### Band gaps of crystals that contain oxygen

I ran RPBE calculations in ABINIT 10.8.3 for 14 crystals that contain oxygen, and the table collects the resulting band gaps. For the structures themselves, a relaxation with PBEsol was done first, and these calculations start from it. The mean atomic mass in the table is not a calculated result. It follows directly from the formula.

| crystal | structure | band gap (eV) | mean atomic mass (u) |
|---|---|---|---|
| HfTiO4 | I4_1md | 2.49 | 48.39 |
| SiO2 | rutile | 5.40 | 20.03 |
| CrW2MoO12 | Pmm2 | 1.24 | 44.23 |
| BaSrTi2O6 | Fm-3m | 1.91 | 41.67 |
| HfTiO4 | P4/nbm | 3.06 | 48.39 |
| GeSiO3 | cubic perovskite | 2.60 | 29.74 |
| TaWO4 | I4_1md | 0.00 | 71.46 |
| SrTaO3 | cubic perovskite | 0.00 | 63.31 |
| CdAgPO4 | Cmcm | 1.13 | 45.04 |
| HfGeO4 | Cmmm | 1.82 | 52.52 |
| HfSn3O8 | Pmmm | 1.06 | 55.22 |
| TiSiO4 | P2 | 4.07 | 23.32 |
| SiPbO3 | cubic perovskite | 1.54 | 56.66 |
| Hf3TiO8 | P-4m2 | 2.40 | 59.28 |

The mean atomic mass and the band gap broadly run in opposite directions here. A higher mean atomic mass usually means a smaller band gap, though not in every case. Hf3TiO8 goes against this. Its mean atomic mass is higher than that of CdAgPO4 (59.28 u against 45.04 u), yet its band gap is larger (2.40 eV against 1.13 eV). HfTiO4 (P4/nbm) and BaSrTi2O6 are another exception: HfTiO4 (P4/nbm) has the higher mean atomic mass of the two (48.39 u against 41.67 u), yet its band gap is larger, at 3.06 eV compared with 1.91 eV for BaSrTi2O6.